## Crystals of space group P-4m2 that contain antimony: lattice parameter a and elastic constant C12

Here are 9 crystals of space group P-4m2 that contain antimony. The columns show lattice parameter a and elastic constant C12. These are calculated values. The method is PBE, and the program is the unnamed code. The atomic mass column needs no calculation. The formula fixes it.

| crystal | mean atomic mass (u) | a (Å) | C12 (GPa) |
|---|---|---|---|
| TiAl2GaSb4 | 82 | 4.3900 | 24.11 |
| AlGa3Sb4 | 90 | 4.4021 | 17.01 |
| Ga6BiSb5 | 103 | 4.4243 | 15.87 |
| Al6BiSb5 | 82 | 4.4287 | 18.58 |
| Al2GaTlSb4 | 102 | 4.4855 | 19.13 |
| GaInSb2 | 107 | 4.5395 | 17.38 |
| InAlSb2 | 96 | 4.5423 | 17.85 |
| InAuSb2 | 139 | 4.6316 | 30.70 |
| In6BiSb5 | 126 | 4.7197 | 16.01 |

InAuSb2 has the highest elastic constant C12 in the table, at 30.70 GPa. Ga6BiSb5 has the lowest, at 15.87 GPa. The mean atomic mass and the elastic constant C12 show no clear relation in this table. One element moves down its group in Al6BiSb5 18.58 GPa, Ga6BiSb5 15.87 GPa, In6BiSb5 16.01 GPa. The elastic constant C12 rises at some steps and falls at others.